Volume per atom and density in a set of crystals of space group Cm that contain oxygen

This table presents the volume per atom and density of 7 crystals of space group Cm that contain oxygen. The values were computed with SevenNet-l3i5 using SevenNet 0.13.0.

| crystal | volume per atom (Å³) | density (g/cm³) |
|---|---|---|
| Ta3NbO10 | 14.224 | 6.64 |
| Hf2WMoO10 | 14.299 | 6.61 |
| AlGaIn2O6 | 12.532 | 5.60 |
| MgCd3O4 | 15.813 | 5.59 |
| HfTiV2O8 | 12.313 | 5.13 |
| MgCoO2 | 12.225 | 3.91 |
| Mg3ZnO4 | 12.281 | 3.42 |

The volume per atom ranges from 12.225 Å³ for MgCoO2 to 15.813 Å³ for MgCd3O4. As a rule, those crystals whose volume per atom is larger also have a density that is higher. Not every pair follows the trend. MgCd3O4, whose volume per atom is larger than that of Ta3NbO10 (15.813 Å³ versus 14.224 Å³), has a density of 5.59 g/cm³, which is lower than the 6.64 g/cm³ found for Ta3NbO10. Density is the mean atomic mass divided by the volume per atom. With the mass in u and the volume in Å³, the quotient multiplied by 1.6605 gives the density in g/cm³. With volumes per atom of 12.313 Å³ and 12.281 Å³, HfTiV2O8 and Mg3ZnO4 are almost alike in this respect, whereas their densities, 5.13 g/cm³ and 3.42 g/cm³, are clearly apart. Not every crystal considered here is necessarily one that can be made, because calculations of this kind do not show this, and some exist only on paper.